The table lists the mean nearest-neighbour distance, formation energy and density of 8 crystals that contain nickel, calculated with PET-OMat-S in UPET.

\begin{tabular}{lrrrr}
\hline
crystal & structure & mean nearest-neighbour distance (Å) & formation energy (eV/atom) & density (g/cm³) \\
\hline
FeCoNi2B4 & Pm & 1.9579 & -0.314 & 7.231 \\
NiRuSi4 & P4/nmm & 2.3925 & -0.342 & 5.270 \\
Fe4Co3Ni & Cmmm & 2.4576 & -0.021 & 8.302 \\
NiCu5 & C2/m & 2.5271 & 0.001 & 9.001 \\
NiPt & P3m1 & 2.5619 & -0.024 & 15.611 \\
HfNi2Sb & P6\_3/mmc & 2.5894 & -0.542 & 10.923 \\
NiPt2Ru & Heusler & 2.6568 & 0.221 & 15.814 \\
YNiIr & Pma2 & 2.7103 & -0.661 & 11.235 \\
\hline
\end{tabular}

With 2.7103 Å, YNiIr shows the largest mean nearest-neighbour distance. FeCoNi2B4 shows the smallest, with 1.9579 Å. Crystals with a higher density tend to have a larger mean nearest-neighbour distance as well. The trend does not hold for FeCoNi2B4 and NiRuSi4. Although the density of FeCoNi2B4 is higher (7.231 g/cm³ versus 5.270 g/cm³), its mean nearest-neighbour distance, 1.9579 Å, is smaller than that of NiRuSi4, 2.3925 Å.